### Calculated change in volume per atom and distance to the site's neighbours of point defects in crystals that contain selenium

The table lists the change in volume per atom and distance to the site's neighbours of 15 point defects in crystals that contain selenium, calculated with PET-OMat-S+D3(BJ) in UPET 0.3.1.

\begin{tabular}{lrrrr}
\hline
crystal & crystal structure & defect & change in volume (\%) & mean distance to neighbours (Å) \\
\hline
BiSbSe2I2 & Pmn2\_1 & P-doped, cell of 24 atoms & -1.23 & 2.649 \\
WMoSeS3 & P3m1 & Fe-doped, cell of 24 atoms & -1.19 & 2.312 \\
WMoTe2Se2 & P-6m2 & 12.5\% Bi, +1.2\% biaxial strain in the (0001) plane & 0.70 & 2.859 \\
Ga2In2TeSe3 & P3m1 & Cd-doped, cell of 32 atoms & 0.47 & 2.692 \\
Mo2Se3S & P3m1 & Nb-doped, cell of 24 atoms & 0.61 & 2.562 \\
ZrHfSe4 & P-3m1 & La-doped, cell of 24 atoms & 3.65 & 2.884 \\
MoSeS & P3m1 & 25\% Br & 0.87 & 2.682 \\
Cd2TeSe & P3m1 & Bi-doped, cell of 36 atoms & 0.52 & 2.802 \\
Hf5Se4S6 & P3m1 & Bi-doped, cell of 45 atoms & 1.17 & 2.739 \\
GaIn3Se4 & P3m1 & 8.33\% Pb & 0.75 & 2.814 \\
Ga2TeSe & P-6m2 & Cl-doped, cell of 32 atoms & -0.86 & 2.577 \\
Ga4Se3S & Pm & Br-doped, cell of 32 atoms & 0.78 & 2.645 \\
MoSe2 & P6\_3/mmc & 25\% P, −3\% biaxial strain in the (0001) plane & -3.27 & 2.418 \\
Sb2Te2Se & R-3m & 3.85\% Ti & -0.24 & 2.714 \\
SnSeS & Pm & 12.5\% I & 2.50 & 3.043 \\
\hline
\end{tabular}

Crystals with a larger distance to the site's neighbours mostly have a larger change in volume per atom as well, though not without exception. Bi-doped Cd2TeSe has a larger distance to the site's neighbours than MoSeS with 25% Br (2.802 Å against 2.682 Å), yet its change in volume per atom is smaller: 0.52 % against 0.87 %. Another counterexample is found in Sb2Te2Se with 3.85% Ti and Br-doped Ga4Se3S. With 2.714 Å, Sb2Te2Se with 3.85% Ti has a larger distance to the site's neighbours than Br-doped Ga4Se3S with 2.645 Å, while its change in volume per atom (−0.24 %) is smaller than that of Br-doped Ga4Se3S (0.78 %). The change in volume per atom ranges from −3.27 % for MoSe2 with 25% P to 3.65 % for La-doped ZrHfSe4. In distance to the site's neighbours, WMoTe2Se2 with 12.5% Bi and La-doped ZrHfSe4 are close, at 2.859 Å and 2.884 Å, yet in change in volume per atom they are well apart, at 0.70 % and 3.65 %.